This table holds density, mean nearest-neighbour distance and band gap for 14 crystals that contain gallium, all calculated in SIESTA at the vdW-DF-cx level.

```
crystal    structure  density (g/cm³)  mean nearest-neighbour distance (Å)  band gap (eV)
GaBO3           R-3c             4.87                                1.514          3.929
GaS             R-3m             3.85                                2.368          1.517
AlGa2As3       I-4m2             4.58                                2.483          0.716
AlGaPN          P3m1             3.70                                2.054          0.000
GaIr       CsCl type            15.39                                2.638          0.000
Ga4SbAs2P        R3m             4.95                                2.472          0.000
LiGaO2          Cmmm             3.92                                1.892          2.675
AlGa2N3        I-4m2             5.11                                1.933          2.404
AlGaIn2O6         Cm             5.95                                1.936          1.647
Ga4SbN3        P-43m             5.91                                2.129          0.000
GaCuI2Br2       C2/m             5.42                                2.711          0.000
GaCuI3Br          Cm             5.59                                2.761          0.000
Ga2O3           C2/m             5.76                                1.886          1.962
MgAlGaO4        Imma             4.28                                1.957          3.722
```

As a rule, the band gap is smaller in crystals whose mean nearest-neighbour distance is larger. Compare AlGa2As3 and AlGaPN: mean nearest-neighbour distance is 2.483 Å and 2.054 Å, band gap is 0.716 eV and 0.000 eV. So AlGa2As3 has the larger mean nearest-neighbour distance but the larger band gap. Averaged over the 5 crystals that contain oxygen, band gap is 2.787 eV. Over the remaining crystals it is 0.515 eV.

Not all of these crystals are known to be makeable. Some are purely hypothetical, and these calculations cannot tell which can be made.